Density of states near the Fermi level and Fermi velocity of crystals that contain silver

The table lists the density of states near the Fermi level and Fermi velocity of 8 crystals that contain silver, calculated with r2SCAN in VASP. The geometries used here come from earlier relaxations with PBEsol.

```json
[
  {"crystal": "LiMgAgSn", "structure": "F-43m", "DOS within 0.2 eV of the Fermi level (states/eV per atom)": 0.16, "mean Fermi velocity (×10⁵ m/s)": 9.0},
  {"crystal": "AlCuAg", "structure": "Imm2", "DOS within 0.2 eV of the Fermi level (states/eV per atom)": 0.21, "mean Fermi velocity (×10⁵ m/s)": 11.7},
  {"crystal": "Cu2AgAu", "structure": "P3m1", "DOS within 0.2 eV of the Fermi level (states/eV per atom)": 0.27, "mean Fermi velocity (×10⁵ m/s)": 11.9},
  {"crystal": "MgInAgSn", "structure": "F-43m", "DOS within 0.2 eV of the Fermi level (states/eV per atom)": 0.35, "mean Fermi velocity (×10⁵ m/s)": 9.2},
  {"crystal": "CrAgTeSe", "structure": "R3m", "DOS within 0.2 eV of the Fermi level (states/eV per atom)": 0.43, "mean Fermi velocity (×10⁵ m/s)": 4.0},
  {"crystal": "CoCu2Ag", "structure": "P-6m2", "DOS within 0.2 eV of the Fermi level (states/eV per atom)": 0.53, "mean Fermi velocity (×10⁵ m/s)": 5.4},
  {"crystal": "Co2AgIr", "structure": "Pmm2", "DOS within 0.2 eV of the Fermi level (states/eV per atom)": 0.65, "mean Fermi velocity (×10⁵ m/s)": 3.5},
  {"crystal": "AgHgBr2", "structure": "R3m", "DOS within 0.2 eV of the Fermi level (states/eV per atom)": 0.66, "mean Fermi velocity (×10⁵ m/s)": 2.4}
]
```

Compared pair by pair, the crystal whose Fermi velocity is higher usually has the lower density of states near the Fermi level. Cu2AgAu and LiMgAgSn go against this tendency. Cu2AgAu has the higher Fermi velocity (11.9 ×10⁵ m/s against 9.0 ×10⁵ m/s), yet its density of states near the Fermi level is higher: 0.27 states/eV per atom against 0.16 states/eV per atom. AgHgBr2 has the highest density of states near the Fermi level in the table, 0.66 states/eV per atom, and LiMgAgSn has the lowest density of states near the Fermi level, 0.16 states/eV per atom.